Results: electron affinity and minimum direct gap for films that contain tellurium

I used SIESTA with PBE to calculate the electron affinity and minimum direct gap of the 10 films that contain tellurium in this table. I did not relax the structures with the method used for these numbers. They were relaxed with PBEsol first.

```
crystal               crystal structure                     film  electron affinity (eV)  minimum direct gap (eV)
Sc2Tl5Bi3Te10(11-20)                  –  11 Å, Sc at the surface                     3.9                      0.8
AlCuTe2(11-20)                     P3m1                    8.5 Å                     4.1                      1.2
SrTe(110)                     rock salt                   14.0 Å                     2.0                      1.9
HfGeTe4(110)                     Cmc2_1                    3.8 Å                     3.7                      1.2
MgTe(10-10)                    wurtzite                   15.8 Å                     3.2                      2.6
IrSbTe(100)                      Pca2_1                   12.8 Å                     4.5                      0.4
MgHgTeSe(11-20)                     R3m                    4.4 Å                     3.4                      2.2
BaTe(110)                     rock salt                   19.7 Å                     1.9                      1.7
NbBiTe4(100)                     Pmn2_1                    5.7 Å                     4.3                      0.5
ZnCdTe2(11-20)                      R3m                    8.9 Å                     3.3                      1.9
```

Sorting by minimum direct gap roughly reverses the order by electron affinity, since larger minimum direct gaps tend to come with smaller electron affinities. MgHgTeSe(11-20) and BaTe(110) go against this. MgHgTeSe(11-20) has the larger minimum direct gap of the two, 2.2 eV compared with 1.7 eV, but its electron affinity, 3.4 eV, is larger than the 1.9 eV of BaTe(110). Of all entries, MgTe(10-10) comes out with the largest minimum direct gap (2.6 eV). The smallest minimum direct gap is that of IrSbTe(100), at 0.4 eV.